Crystals of space group Pa-3: mean nearest-neighbour distance and density

For 17 crystals of space group Pa-3, the mean nearest-neighbour distance and density are given in the following table. The values were obtained from calculations with LDA in GPAW 26.7.0. No calculation is needed for the mean atomic mass, since it follows from the formula of each crystal. It should be kept in mind that slightly too small volumes, and hence slightly too high densities, are usually obtained with LDA.

```
crystal	mean nearest-neighbour distance (Å)	mean atomic mass (u)	density (g/cm³)
PtN2	1.6222	74.4	13.82
ReTe2	2.6451	147.1	11.09
PtAs2	2.4345	115.0	10.90
PtP2	2.2454	85.7	9.37
FeTe2	2.5202	103.7	9.05
PtS2	2.3745	86.4	8.92
HfTe2	2.8497	144.6	8.60
WS2	2.3862	82.7	8.41
PdAs2	2.4392	85.4	8.12
SnO2	2.0635	50.2	7.76
NiAs2	2.3494	69.5	7.63
NiSe2	2.3911	72.2	7.46
CuSe2	2.4031	73.8	6.85
GaAs	2.4170	72.3	5.88
CuS2	2.1492	42.6	4.68
GeS2	2.4213	45.6	4.39
SiP2	2.2293	30.0	3.28
```

The density ranges from 3.28 g/cm³ for SiP2 to 13.82 g/cm³ for PtN2. When the crystals are compared in pairs, the one with the higher mean atomic mass usually also has the higher density. The trend does not hold everywhere. Compared with PtN2, HfTe2 has a higher mean atomic mass (144.6 u against 74.4 u), but its density is lower (8.60 g/cm³ against 13.82 g/cm³). Heavier atoms are found in HfTe2 than in PtN2, and still HfTe2 has the lower density. The larger volume per atom accounts for this: 27.902 Å³ in HfTe2, against 8.934 Å³ in PtN2. The series PtN2 13.82 g/cm³, PtP2 9.37 g/cm³, PtAs2 10.90 g/cm³ shows that moving one element down its group of the periodic table does not always shift the density the same way. PtN2 and CuSe2 have nearly the same mean atomic mass, 74.4 u and 73.8 u, but clearly different values of density: 13.82 g/cm³ for PtN2 and 6.85 g/cm³ for CuSe2. A mean density of 10.75 g/cm³ is found for the 4 crystals that contain platinum, and one of 7.17 g/cm³ for all the others.